### Band gaps computed for crystals that contain niobium

For 8 crystals that contain niobium, band gaps were computed at the LDA level with VASP, as listed below. The calculations used structures previously relaxed with rVV10. Unlike the other columns, mean atomic mass follows directly from the formula.

| crystal | structure | mean atomic mass (u) | band gap (eV) |
|---|---|---|---|
| ScZr2NbF6 | Amm2 | 43.43 | 0.000 |
| Ca2NbBiO6 | Pmm2 | 47.80 | 1.453 |
| Sr2NbBiO6 | Pmm2 | 57.31 | 1.339 |
| NbFeSe2S2 | P-6m2 | 61.80 | 0.000 |
| Ba2NbBiO6 | Pmm2 | 67.25 | 1.377 |
| LaNbPb2O6 | Pmm2 | 74.22 | 1.746 |
| NbPb2BiO6 | Pmm2 | 81.23 | 1.246 |
| Nb3WTe6Se2 | P3m1 | 115.51 | 0.000 |

- The series Ca2NbBiO6 1.453 eV, Sr2NbBiO6 1.339 eV, Ba2NbBiO6 1.377 eV shows the band gap going up and down along the group.
- Mean atomic mass and band gap look unrelated across these entries.
- 5 entries contain oxygen. Their band gap averages 1.432 eV, compared with 0.000 eV for the others.

These results say nothing about whether each crystal can be made. Some exist only on paper so far.